# Calculated Young's modulus and elastic constant C12 for crystals that contain nickel

Listed below are 11 crystals that contain nickel together with their Young's modulus and elastic constant C12. All values were obtained from PET-OMat-S calculations performed in UPET.

```
crystal	structure	Young's modulus (GPa)	C12 (GPa)
NiCuRu4	P-3m1	286	156.7
Fe2Ni9Pt	P-3m1	233	121.2
MnFeCoNi5	P4/mmm	198	109.5
CoNi2Cu2	R-3m	195	121.9
FeCoNi2Si8	P4mm	135	94.5
CoNiPdWSi8	R3m	135	131.3
Al3NiCu2	P4/mmm	112	125.2
CdNi2O4	I4_1/a	106	81.8
NiCu5Sn6	R-3	83	74.3
In2NiS4	spinel	51	52.5
Cd3Ni	Cu3Au type	44	88.7
```

Within the table, the elastic constant C12 is highest for NiCuRu4, at 156.7 GPa, and lowest for In2NiS4, at 52.5 GPa. The Young's modulus and the elastic constant C12 broadly increase together: where the Young's modulus is higher, the elastic constant C12 is usually higher. Fe2Ni9Pt and CoNiPdWSi8 run against the tendency: with a Young's modulus of 233 GPa against 135 GPa, Fe2Ni9Pt has the higher Young's modulus, whereas its elastic constant C12, 121.2 GPa against 131.3 GPa, is lower. MnFeCoNi5 and Al3NiCu2 also do not follow the tendency. The Young's modulus of MnFeCoNi5 is 198 GPa and that of Al3NiCu2 is 112 GPa, so MnFeCoNi5 has the higher Young's modulus. Its elastic constant C12, however, is 109.5 GPa, which is lower than the 125.2 GPa of Al3NiCu2.